For 6 crystals that contain oxygen, we calculated the effective hole mass and minimum direct gap with PBE+D3(BJ), using Quantum ESPRESSO. The results are collected in the following table. The structures used here come from an earlier relaxation with PBE. Keep in mind that the mean atomic mass comes from the chemical formula, not from the calculations.

```
crystal,structure,hole mass (mₑ),minimum direct gap (eV),mean atomic mass (u)
LiAlO2,R-3m,1.8,6.31,16.5
Si2CO6,C2,2.7,6.14,18.2
SiO2,rutile,1.3,5.08,20.0
RbTlBi2O4,C2,2.0,2.23,96.5
MgZn6O7,Imm2,0.5,0.91,37.8
Cu2O,Pn-3m,0.4,0.49,47.7
```

Of all crystals here, Cu2O comes out with the smallest effective hole mass, 0.4 mₑ. At the other end is Si2CO6, with 2.7 mₑ. On the whole, a larger effective hole mass tends to come with a larger minimum direct gap. Si2CO6 and LiAlO2 go against this tendency. With an effective hole mass of 2.7 mₑ, Si2CO6 is above LiAlO2 (1.8 mₑ), while the minimum direct gap of Si2CO6, 6.14 eV, is smaller than that of LiAlO2, 6.31 eV.